Table of band gap and formation energy for crystals that contain aluminium

The following entries cover 14 crystals that contain aluminium. Their band gap and formation energy are calculated values, obtained with r2SCAN in GPAW 26.7.0. Unlike the other columns, the mean atomic mass comes from the formula rather than from the calculations.

| crystal | structure | mean atomic mass (u) | band gap (eV) | formation energy (eV/atom) |
|---|---|---|---|---|
| Nb12Al2GaSn | Fm-3 | 84.8 | 0.00 | -0.232 |
| AlPtMo6 | Pm-3 | 99.7 | 0.00 | -0.192 |
| Al5Hg | P-6m2 | 55.9 | 0.00 | 0.144 |
| Zr10AlGaSn6 | P-31m | 95.6 | 0.00 | -0.703 |
| AlCo | P2_13 | 43.0 | 0.00 | -0.334 |
| Al4CuIr | Pmmn | 60.6 | 0.00 | -0.488 |
| Ti2AlNiCu12 | Fmm2 | 59.0 | 0.00 | -0.051 |
| AlGaPN | P3m1 | 35.4 | 0.00 | -0.584 |
| AlGaIn2BSb5 | C2 | 94.6 | 0.24 | -0.040 |
| YScAlN3 | Imm2 | 33.8 | 0.97 | -1.639 |
| YAlAs2 | P3m1 | 66.4 | 1.32 | -0.826 |
| ScAlAs2 | P3m1 | 55.4 | 1.87 | -0.815 |
| AlGaIn2S6 | P1 | 51.9 | 1.97 | -0.893 |
| CaTiAl2O6 | R32 | 23.8 | 2.52 | -3.113 |

At one end of the range stands Al5Hg, with a formation energy of 0.144 eV/atom. At the other stands CaTiAl2O6, with -3.113 eV/atom. There is a general tendency for the band gap to be smaller in crystals with a higher formation energy. Compared with Zr10AlGaSn6, AlGaIn2BSb5 has the higher formation energy (-0.040 eV/atom against -0.703 eV/atom) and yet the larger band gap (0.24 eV against 0.00 eV).